# Crystals that contain niobium: shear modulus, formation energy and maximum zone-centre phonon frequency without LO shift

We report the shear modulus, formation energy and maximum zone-centre phonon frequency without LO shift of 11 crystals that contain niobium. The values were obtained from PET-OMAD-S calculations in UPET. The mean atomic mass follows from the formula alone and does not come from the calculations.

```json
[
  {"crystal": "NbW2", "structure": "I4/mmm", "shear modulus (GPa)": 91, "formation energy (eV/atom)": -0.041, "max. phonon at Γ, no LO shift (cm⁻¹)": 227, "mean atomic mass (u)": 153.53},
  {"crystal": "Ti2TaNbRu4", "structure": "P4/mmm", "shear modulus (GPa)": 73, "formation energy (eV/atom)": -0.493, "max. phonon at Γ, no LO shift (cm⁻¹)": 292, "mean atomic mass (u)": 96.73},
  {"crystal": "Nb7V", "structure": "P2/m", "shear modulus (GPa)": 22, "formation energy (eV/atom)": 0.029, "max. phonon at Γ, no LO shift (cm⁻¹)": 198, "mean atomic mass (u)": 87.66},
  {"crystal": "TaNbP2", "structure": "P4/mmm", "shear modulus (GPa)": 56, "formation energy (eV/atom)": -0.589, "max. phonon at Γ, no LO shift (cm⁻¹)": 371, "mean atomic mass (u)": 83.95},
  {"crystal": "Ta2NbC3", "structure": "Immm", "shear modulus (GPa)": 149, "formation energy (eV/atom)": -0.673, "max. phonon at Γ, no LO shift (cm⁻¹)": 652, "mean atomic mass (u)": 81.81},
  {"crystal": "NbAlRu2", "structure": "P4/mmm", "shear modulus (GPa)": 116, "formation energy (eV/atom)": -0.567, "max. phonon at Γ, no LO shift (cm⁻¹)": 378, "mean atomic mass (u)": 80.51},
  {"crystal": "TaNb3As2N2", "structure": "Cm", "shear modulus (GPa)": 131, "formation energy (eV/atom)": -0.811, "max. phonon at Γ, no LO shift (cm⁻¹)": 508, "mean atomic mass (u)": 79.69},
  {"crystal": "TaNbB2", "structure": "Amm2", "shear modulus (GPa)": 183, "formation energy (eV/atom)": -0.861, "max. phonon at Γ, no LO shift (cm⁻¹)": 597, "mean atomic mass (u)": 73.87},
  {"crystal": "TaNb4P5", "structure": "P-6m2", "shear modulus (GPa)": 103, "formation energy (eV/atom)": -1.079, "max. phonon at Γ, no LO shift (cm⁻¹)": 392, "mean atomic mass (u)": 70.74},
  {"crystal": "NbW2Mo2Si10", "structure": "Fmmm", "shear modulus (GPa)": 153, "formation energy (eV/atom)": -0.530, "max. phonon at Γ, no LO shift (cm⁻¹)": 406, "mean atomic mass (u)": 62.22},
  {"crystal": "TiNbAl4", "structure": "Amm2", "shear modulus (GPa)": 71, "formation energy (eV/atom)": -0.349, "max. phonon at Γ, no LO shift (cm⁻¹)": 346, "mean atomic mass (u)": 41.45}
]
```

- On the whole, the shear modulus and the maximum zone-centre phonon frequency without LO shift rise together, with a higher shear modulus mostly matching a higher maximum zone-centre phonon frequency without LO shift.
- NbW2 and TaNbP2 run against this tendency. NbW2 has the higher shear modulus of the two (91 GPa against 56 GPa), yet its maximum zone-centre phonon frequency without LO shift is lower (227 cm⁻¹ against 371 cm⁻¹).
- TaNbB2 shows the highest shear modulus, 183 GPa. At the other end, Nb7V has the lowest shear modulus, 22 GPa.